## Table of maximum gap near the Fermi level, change in volume per atom and distance to the site's neighbours for point defects in crystals that contain tungsten

The following table collects the calculated maximum gap near the Fermi level, change in volume per atom and distance to the site's neighbours of 9 point defects in crystals that contain tungsten. The calculations were carried out in VASP 6.6.1 at the r2SCAN level.

\begin{tabular}{lrrrrr}
\hline
crystal & crystal structure & defect & max. gap near the Fermi level (eV) & change in volume (\%) & mean distance to neighbours (Å) \\
\hline
WO3 & ReO3 type & 8.33\% N & 0.400 & 1.220 & 1.941 \\
Lu6WO12 & R-3 & 8.33\% S & 2.844 & 7.845 & 2.610 \\
WMoO6 & P4mm & Cr-doped, cell of 32 atoms & 0.220 & -1.278 & 1.768 \\
CaWO4 & I4\_1/a & Nb-doped, cell of 24 atoms & 4.145 & -0.377 & 1.866 \\
Sr2NiWO6 & I4/m & Zn-doped, cell of 40 atoms & 2.279 & 0.603 & 2.072 \\
Ba2MgWO6 & Fm-3m & Sb-doped, cell of 40 atoms & 0.548 & 3.896 & 2.188 \\
In6WO12 & R-3 & 4.17\% N & 1.623 & 0.711 & 2.269 \\
Na2WO4 & spinel & Nb-doped, cell of 28 atoms & 5.149 & 0.928 & 1.855 \\
Mn3WO6 & R-3 & Mo-doped, cell of 40 atoms & 0.731 & -0.539 & 1.939 \\
\hline
\end{tabular}

The change in volume per atom and the distance to the site's neighbours tend to rise together across the table. A counterexample is provided by WO3 with 8.33% N and In6WO12 with 4.17% N. The change in volume per atom is 1.220 % for WO3 with 8.33% N and 0.711 % for In6WO12 with 4.17% N, so that of WO3 with 8.33% N is larger. The distance to the site's neighbours is 1.941 Å for WO3 with 8.33% N and 2.269 Å for In6WO12 with 4.17% N, so that of WO3 with 8.33% N is smaller. Another case of this kind concerns Nb-doped Na2WO4 and Zn-doped Sr2NiWO6. Although the change in volume per atom of Nb-doped Na2WO4 (0.928 %) is larger than that of Zn-doped Sr2NiWO6 (0.603 %), the distance to the site's neighbours of Nb-doped Na2WO4, 1.855 Å, is smaller than the 2.072 Å found for Zn-doped Sr2NiWO6. Of all crystals listed, Lu6WO12 with 8.33% S has the largest change in volume per atom (7.845 %) and Cr-doped WMoO6 the smallest (-1.278 %).